The table lists 7 films that contain nitrogen. For each crystal it gives the surface energy, work function and mean nearest-neighbour distance. All values were calculated with r2SCAN in the unnamed plane-wave code.

```
crystal        crystal structure    film  surface energy (J/m²)  work function (eV)  mean nearest-neighbour distance (Å)
ZrTi7N4(010)                Amm2   3.5 Å                    2.4                3.74                                2.023
Ta6CN5(010)                 Amm2  13.7 Å                    3.5                4.65                                2.042
Ta4N5(001)                  I4/m   4.3 Å                    1.5                2.85                                2.101
Sc3In2N5(100)               C2/m   4.6 Å                    2.6                5.07                                2.112
HfN(001)               rock salt   9.1 Å                    1.7                2.19                                2.196
Hf4N3(100)                I4/mmm   4.5 Å                    1.7                2.62                                2.225
ZrHfN2(110)               P4/mmm  11.3 Å                    1.6                2.19                                2.236
```

The work function mostly falls as the mean nearest-neighbour distance grows. A few crystals may break this pattern. Compare Sc3In2N5(100) with ZrTi7N4(010). The mean nearest-neighbour distance is larger for Sc3In2N5(100), at 2.112 Å against 2.023 Å. The work function of Sc3In2N5(100), 5.07 eV, is nevertheless larger than that of ZrTi7N4(010), 3.74 eV. Of all crystals here, ZrHfN2(110) has the largest mean nearest-neighbour distance. Its value is 2.236 Å. The smallest mean nearest-neighbour distance is that of ZrTi7N4(010), at 2.023 Å.